Crystals that contain nitrogen compared by mean nearest-neighbour distance and Fermi velocity

For 9 crystals that contain nitrogen we have calculated the mean nearest-neighbour distance and Fermi velocity with optB88-vdW, using CP2K, and the results are collected in the following table. The mean atomic mass listed in the table follows from the formula of each crystal and does not depend on the calculations.

```
crystal          mean atomic mass (u)  mean nearest-neighbour distance (Å)  mean Fermi velocity (×10⁵ m/s)
ZrNbN2 (P4/mmm)                    53                                2.255                           8.105
ZrMoN2 (R-3m)                      54                                2.233                           4.558
TcN (NiAs type)                    56                                2.163                           5.332
TiTaN2 (P-3m1)                     64                                2.181                           3.386
HfVN2 (P-6m2)                      64                                2.148                           3.104
ZrTaCN (R3m)                       75                                2.233                           7.364
TaNbCN (R3m)                       75                                2.189                           7.661
TaMoCN (P3m1)                      76                                2.196                           3.492
HgSiBiN (P3m1)                    113                                2.144                           2.854
```

On the whole, crystals with a higher Fermi velocity also tend to have a larger mean nearest-neighbour distance, although the trend is not without exceptions. TaNbCN is one case that doesn't fit. Its Fermi velocity of 7.661 ×10⁵ m/s is higher than the 4.558 ×10⁵ m/s of ZrMoN2. Its mean nearest-neighbour distance of 2.189 Å is smaller than the 2.233 Å of ZrMoN2. The Fermi velocity is highest for ZrNbN2, where it reaches 8.105 ×10⁵ m/s, and lowest for HgSiBiN, where it comes to 2.854 ×10⁵ m/s. Calculations of this type leave open whether all the crystals listed can be made, and some of them have so far existed only on paper.